Crystals of space group I-42m and their calculated lattice parameter c and Poisson's ratio

For 6 crystals of space group I-42m, the lattice parameter c and Poisson's ratio given below were obtained from LDA calculations performed in the unnamed plane-wave code.

```
crystal    c (Å)  Poisson's ratio
Rb3TaO8     7.65             0.32
Cs2RbTaO8   7.70             0.35
CsRb2TaO8   7.86             0.33
Cs3TaO8     7.93             0.34
Li3PSe4    10.03             0.37
Zn4TeSe2S  11.18             0.31
```

Among the entries, the highest Poisson's ratio belongs to Li3PSe4, at 0.37, and the lowest to Zn4TeSe2S, at 0.31. The table reveals no consistent connection between lattice parameter c and Poisson's ratio.